The table lists the band gaps of 11 crystals that contain indium, as calculated with rSCAN in GPAW. All structures had been relaxed beforehand, with r2SCAN. No calculation is needed for the mean atomic mass, which is given by the formula.

```
crystal             mean atomic mass (u)  band gap (eV)
MgIn4CdTe8 (F-43m)                 115.5           0.42
AlGaIn2As4 (P-42m)                  78.3           0.71
Sc3Ga2InN6 (C2)                     39.4           2.02
Ba2In2O5 (Ima2)                     64.9           1.36
ScGa2In3N6 (C2/m)                   51.1           1.46
InAg3 (Cu3Au type)                 109.6           0.00
Al2GaInN4 (P3m1)                    36.8           1.54
Ga2In4As3P3 (P1)                    76.4           0.64
Al2InAs3 (P3m1)                     65.6           1.34
InTlS2 (P6_3/mmc)                   95.8           0.63
InW (CsCl type)                    149.3           0.00
```

Among the listed crystals, 3 contain nitrogen. Their mean band gap is 1.67 eV, against 0.64 eV for the others. A tendency can be seen for the band gap to be smaller in crystals whose mean atomic mass is higher. MgIn4CdTe8 and InAg3 go against this. Although the mean atomic mass of MgIn4CdTe8 (115.5 u) is higher than that of InAg3 (109.6 u), a larger band gap is obtained for MgIn4CdTe8: 0.42 eV against 0.00 eV.